A look at elastic constant C11, longitudinal speed of sound and Poisson's ratio in crystals of two elements

For 11 crystals of two elements, we calculated the elastic constant C11, longitudinal speed of sound and Poisson's ratio. The calculations used vdW-DF-cx and were carried out in VASP.

\begin{tabular}{lrrrr}
\hline
crystal & structure & C11 (GPa) & longitudinal speed of sound (km/s) & Poisson's ratio \\
\hline
BaAl2 & cubic Laves & 88.5 & 4.595 & 0.21 \\
GaN & zinc blende & 267.1 & 7.321 & 0.26 \\
LaIn3 & Cu3Au type & 95.2 & 3.637 & 0.26 \\
FeMo & CsCl type & 275.1 & 5.780 & 0.39 \\
GaAs & zinc blende & 106.1 & 4.847 & 0.24 \\
GaSb & zinc blende & 77.5 & 4.020 & 0.26 \\
NbC & rock salt & 694.5 & 8.726 & 0.23 \\
VC & rock salt & 695.8 & 10.263 & 0.22 \\
MoSb & CsCl type & 306.7 & 5.467 & 0.27 \\
GaP & zinc blende & 131.7 & 6.078 & 0.24 \\
NaIn3 & Cu3Au type & 47.3 & 2.897 & 0.32 \\
\hline
\end{tabular}

Of all the crystals here, VC has the highest elastic constant C11, at 695.8 GPa. NaIn3 has the lowest, at 47.3 GPa. There is a clear tendency here. The elastic constant C11 is usually higher when the longitudinal speed of sound is higher. Compare GaN with MoSb. The longitudinal speed of sound is 7.321 km/s for GaN and 5.467 km/s for MoSb. The elastic constant C11 is 267.1 GPa for GaN and 306.7 GPa for MoSb. So GaN has the higher longitudinal speed of sound but the lower elastic constant C11. Moving one element down its group yields the series GaN 267.1 GPa, GaP 131.7 GPa, GaAs 106.1 GPa, GaSb 77.5 GPa. The elastic constant C11 goes down every time.